We calculated band gap and formation energy for 8 crystals of space group Pm that contain oxygen with PBEsol, using VASP 6.6.1, and put the results in the table below. The mean atomic mass is fixed by the formula alone and isn't an output of the calculations. With PBEsol, calculated band gaps usually come out below the measured ones.

| crystal | band gap (eV) | formation energy (eV/atom) | mean atomic mass (u) |
|---|---|---|---|
| YCd2BiBr2O4 | 2.8 | -1.707 | 74.7 |
| Mg2ZnCd5O8 | 0.2 | -1.472 | 50.3 |
| Li4Hg2SiGeO8 | 1.4 | -1.837 | 41.1 |
| ZnHgSe2O8 | 1.3 | -0.747 | 46.0 |
| Mg2Cd3Co3O8 | 0.0 | -1.246 | 43.2 |
| Sr2SeSO6 | 3.7 | -2.147 | 38.2 |
| Lu3AlO6 | 2.0 | -3.184 | 64.8 |
| PdPt3TeO3 | 0.0 | -0.129 | 108.4 |

PdPt3TeO3 has the highest formation energy here, -0.129 eV/atom. At the other end is Lu3AlO6, with -3.184 eV/atom. Crystals with a higher formation energy mostly have a smaller band gap. It doesn't hold for YCd2BiBr2O4 compared with Li4Hg2SiGeO8. Its formation energy is higher (-1.707 eV/atom against -1.837 eV/atom), yet its band gap, at 2.8 eV, is larger than that of Li4Hg2SiGeO8, at 1.4 eV.